### Crystals that contain ruthenium and their calculated basal-plane product of resistivity and mean free path, degree of spin polarisation near the Fermi level and net spin moment per atom

For 9 crystals that contain ruthenium, the table reports basal-plane product of resistivity and mean free path, degree of spin polarisation near the Fermi level and net spin moment per atom as obtained from calculations with PBE. These calculations were carried out in VASP 6.6.1.

| crystal | basal-plane product of resistivity and mean free path (×10⁻¹⁶ Ω m²) | degree of spin polarisation (%) | net moment per atom (μB) |
|---|---|---|---|
| TiCoRuW (P4mm) | 9.0 | 11.49 | 0.20 |
| TiCoCuRu (P4mm) | 10.3 | 54.44 | 0.27 |
| TiNbCoRu (P4mm) | 11.3 | 21.83 | 0.39 |
| CoRu2 (CdI2 type) | 3.7 | 4.64 | 0.42 |
| NiCu2Ru (P4/mmm) | 6.7 | 44.30 | 0.42 |
| CoNiRu2 (P3m1) | 6.2 | 23.06 | 0.51 |
| CoRu (P3m1) | 5.6 | 7.83 | 0.60 |
| Co2AgRu (P3m1) | 6.6 | 9.16 | 0.77 |
| Co2NiRu (P-6m2) | 5.1 | 46.11 | 0.87 |

In most cases, a larger basal-plane product of resistivity and mean free path goes with a smaller net spin moment per atom. A counterexample is found in Co2AgRu and CoRu2. With 6.6 ×10⁻¹⁶ Ω m² against 3.7 ×10⁻¹⁶ Ω m², Co2AgRu has the larger basal-plane product of resistivity and mean free path. With 0.77 μB against 0.42 μB, its net spin moment per atom is still larger than that of CoRu2. The basal-plane product of resistivity and mean free path is almost identical for NiCu2Ru (6.7 ×10⁻¹⁶ Ω m²) and Co2AgRu (6.6 ×10⁻¹⁶ Ω m²). The net spin moment per atom, by contrast, is 0.42 μB for NiCu2Ru and 0.77 μB for Co2AgRu. At 11.3 ×10⁻¹⁶ Ω m², the basal-plane product of resistivity and mean free path of TiNbCoRu is the largest in the set. At 3.7 ×10⁻¹⁶ Ω m², that of CoRu2 is the smallest. A mean basal-plane product of resistivity and mean free path of 10.2 ×10⁻¹⁶ Ω m² is found for the 3 crystals that contain titanium. The other crystals give a mean of 5.7 ×10⁻¹⁶ Ω m².